A table of crystals that contain magnesium with their volume per atom and band gap

Calculations with rVV10 in the unnamed code supply the volume per atom and band gap of 14 crystals that contain magnesium, and these values make up the table below.

| crystal | volume per atom (Å³) | band gap (eV) |
|---|---|---|
| MgO (wurtzite) | 12.119 | 3.3 |
| MgWGe2O5 (P3m1) | 14.477 | 0.0 |
| MgZn2Hg3O6 (P3m1) | 14.994 | 0.0 |
| MgZnSn2O4 (P4/nmm) | 15.558 | 1.4 |
| MgO (P4/mmm) | 15.861 | 1.6 |
| MgZn2 (cubic Laves) | 16.885 | 0.0 |
| MgPb3O4 (P4/mmm) | 17.344 | 0.0 |
| MgCdPb2O4 (I4mm) | 18.266 | 0.2 |
| MgS (Cmcm) | 20.410 | 2.7 |
| MgSe (rock salt) | 21.151 | 1.7 |
| Mg2AsPSe6 (R3) | 25.025 | 1.3 |
| MgGa2Se4 (R-3m) | 25.140 | 0.0 |
| Mg2Bi2Te5 (P-3m1) | 35.326 | 0.0 |
| MgI2 (P4_2/nmc) | 39.790 | 2.9 |

No clear tendency links the band gap with the volume per atom in this set of crystals.